This entry collects calculated values of the density of states near the Fermi level and mean nearest-neighbour distance for 11 crystals that contain nickel. All calculations were carried out in VASP 6.6.1 at the r2SCAN level.

```
crystal	structure	DOS within 0.2 eV of the Fermi level (states/eV per atom)	mean nearest-neighbour distance (Å)
NiHO2	Cmcm	0.275	1.5488
Sc2NiO4	I4/mmm	0.093	1.8931
Ni4Si3Ge	Pm	0.277	2.2792
CoNi2AuSi4	Pm	0.288	2.2931
ZrNi3Si3Ge	Pm	0.363	2.3441
Al2Ni	CdI2 type	0.394	2.4564
Al4Ni3Ag	P4/mmm	0.315	2.5134
LaZnNi4	P-6m2	0.686	2.5173
NiGe	CsCl type	0.449	2.5427
NiRu3	P-6m2	0.919	2.5817
Ni2AuBi	F-43m	0.810	2.7772
```

The density of states near the Fermi level and the mean nearest-neighbour distance tend to increase together: where the density of states near the Fermi level is higher, the mean nearest-neighbour distance is mostly larger too. The tendency does not hold for NiHO2 and Sc2NiO4. With a density of states near the Fermi level of 0.275 states/eV per atom, NiHO2 exceeds Sc2NiO4 (0.093 states/eV per atom) in this respect, but its mean nearest-neighbour distance of 1.5488 Å is smaller than that of Sc2NiO4, which is 1.8931 Å. NiHO2 and Ni4Si3Ge have nearly the same density of states near the Fermi level, 0.275 states/eV per atom and 0.277 states/eV per atom, yet differ clearly in mean nearest-neighbour distance, with 1.5488 Å against 2.2792 Å. The largest mean nearest-neighbour distance in the table belongs to Ni2AuBi (2.7772 Å), the smallest to NiHO2 (1.5488 Å).